The table below lists the density of states near the Fermi level, work function and net spin moment per atom of 10 films that contain cobalt, all of which I calculated with PBE in VASP 6.6.1.

| crystal | crystal structure | film | DOS within 0.2 eV of the Fermi level (states/eV per atom) | work function (eV) | net moment per atom (μB) |
|---|---|---|---|---|---|
| CoAu(110) | P4/mmm | 5.9 Å | 1.351 | 4.892 | 0.96 |
| FeCo2Pt3(010) | C2/m | 3.8 Å | 1.170 | 5.061 | 1.45 |
| Co2Si(100) | Pnma | 9.8 Å | 1.052 | 4.412 | 0.43 |
| CoCu(11-20) | R-3m | 6.2 Å | 1.051 | 4.475 | 0.86 |
| BeCo(110) | CsCl type | 11.0 Å | 1.035 | 4.936 | 0.25 |
| Fe2CoNi(100) | I-4m2 | 3.5 Å | 1.026 | 4.252 | 2.11 |
| Co2Cu(110) | – | 8 Å, Cu at the surface | 1.012 | 4.365 | 1.08 |
| AlCo2B(110) | – | 8 Å, B at the surface | 0.679 | 4.675 | 0.35 |
| Al5CoNi4(110) | P4/m | 13.7 Å | 0.546 | 4.257 | 0.01 |
| CaCo2P2(100) | I4/mmm | 5.8 Å | 0.506 | 4.016 | 0.00 |

When I compared the density of states near the Fermi level with the work function, a higher density of states near the Fermi level was most of the time linked to a larger work function. I noticed at least one case that does not fit. With 1.052 states/eV per atom, the density of states near the Fermi level of Co2Si(100) is higher than the 1.035 states/eV per atom of BeCo(110), but the work function of Co2Si(100) is smaller, at 4.412 eV against 4.936 eV. The work function ranges from 4.016 eV for CaCo2P2(100) to 5.061 eV for FeCo2Pt3(010).